## Results for films that contain silver: electron affinity, ionisation energy and minimum direct gap

Below are electron affinity, ionisation energy and minimum direct gap of 19 films that contain silver, all computed with PBE using GPAW. Structures were relaxed beforehand with PBEsol.

| crystal | crystal structure | film | electron affinity (eV) | ionisation energy (eV) | minimum direct gap (eV) |
|---|---|---|---|---|---|
| BaAg2S2(11-20) | P-3m1 | 8.6 Å | 2.89 | 4.0 | 1.154 |
| LiAgTe(110) | half-Heusler | 11.5 Å | 3.14 | 4.3 | 1.153 |
| AgAuI2(11-20) | R3m | 4.6 Å | 3.33 | 4.9 | 1.588 |
| Li3Ag2I5(001) | – | 15 Å, Ag at the surface | 3.94 | 5.0 | 2.631 |
| NaAgCl2(110) | P4/mmm | 11.0 Å | 3.54 | 5.0 | 2.672 |
| AgAsO2(001) | C2 | 6.3 Å | 2.79 | 5.0 | 2.332 |
| AgP2(001) | P2_1/c | 14.2 Å | 4.93 | 5.2 | 0.363 |
| AgBiS2(11-20) | R-3m | 4.1 Å | 3.02 | 5.2 | 2.243 |
| YAgTe2(100) | P-42_1m | 13.8 Å | 4.44 | 5.3 | 0.886 |
| AgCl(110) | rock salt | 21.2 Å | 4.52 | 5.4 | 0.987 |
| Ag2Se(100) | Cmcm | 9.2 Å | 4.09 | 5.5 | 1.406 |
| Ag2BrCl(11-20) | R-3m | 7.9 Å | 4.56 | 5.6 | 1.045 |
| Li2AgCl3(010) | Immm | 10.5 Å | 2.63 | 5.6 | 3.031 |
| ScAgS2(11-20) | R3m | 7.4 Å | 4.00 | 5.7 | 1.665 |
| GaAgSe2(110) | I-42d | 6.3 Å | 4.30 | 5.7 | 1.416 |
| InAgTeS(11-20) | R3m | 4.0 Å | 3.23 | 5.8 | 2.702 |
| Ag2IBr(11-20) | R3m | 8.9 Å | 4.09 | 5.9 | 1.763 |
| LiAg2BrCl2(11-20) | P3m1 | 7.7 Å | 3.95 | 6.2 | 2.286 |
| LiAgCl2(11-20) | R-3m | 3.7 Å | 3.12 | 7.1 | 4.026 |

With 4.026 eV, LiAgCl2(11-20) tops the table in minimum direct gap. At the bottom is AgP2(001), with 0.363 eV. Crystals whose minimum direct gap is larger tend to have a smaller electron affinity.

This does not hold for Li3Ag2I5(001) and BaAg2S2(11-20). Although Li3Ag2I5(001) has the larger minimum direct gap (2.631 eV against 1.154 eV), its electron affinity of 3.94 eV is larger than the 2.89 eV of BaAg2S2(11-20). For the 5 entries that contain lithium, the mean minimum direct gap comes to 2.625 eV, compared with 1.587 eV for the rest.